For 10 point defects in crystals that contain aluminium, outward shift of the neighbours and defect formation energy as calculated with PBEsol using VASP 6.6.1.

| crystal | crystal structure | defect | mean outward shift of neighbours (Å) | defect formation energy (eV) |
|---|---|---|---|---|
| AlGaIn2O6 | Cm | Al-on-In antisite (7-fold site), cell of 30 atoms | -0.114 | -3.3 |
| Al2CoRu | P4/mmm | Ru vacancy, cell of 31 atoms | -0.013 | 1.7 |
| Ti3Al5 | Pmmm | Ti-on-Al antisite (site 2 of 4), cell of 32 atoms | -0.010 | 0.2 |
| TiTaAl4 | Imma | Ti-on-Ta antisite, cell of 24 atoms | -0.009 | -0.7 |
| AlAg | WC type | Al-on-Ag antisite, cell of 36 atoms | 0.001 | 0.7 |
| GaAlP2 | P-4m2 | Al-on-Ga antisite, cell of 32 atoms | 0.005 | -0.3 |
| TiNbAl6 | Cmmm | Al-on-Ti antisite, cell of 32 atoms | 0.036 | 2.5 |
| Al3As2P | P3m1 | As-on-P antisite, cell of 24 atoms | 0.056 | 0.2 |
| Al2RhIr | P4/mmm | Al-on-Rh antisite, cell of 32 atoms | 0.057 | 2.7 |
| Sc2AlInN4 | P3m1 | Al vacancy, cell of 31 atoms | 0.264 | 8.2 |

On the whole, the higher the defect formation energy, the larger the outward shift of the neighbours. Against the trend, the Ru vacancy in Al2CoRu has a higher defect formation energy than the Al-on-Ga antisite in GaAlP2, 1.7 eV against -0.3 eV, while its outward shift of the neighbours of -0.013 Å is smaller than the 0.005 Å of the Al-on-Ga antisite in GaAlP2. The Al vacancy in Sc2AlInN4 tops the table in outward shift of the neighbours with 0.264 Å, and the Al-on-In antisite in AlGaIn2O6 comes last with -0.114 Å.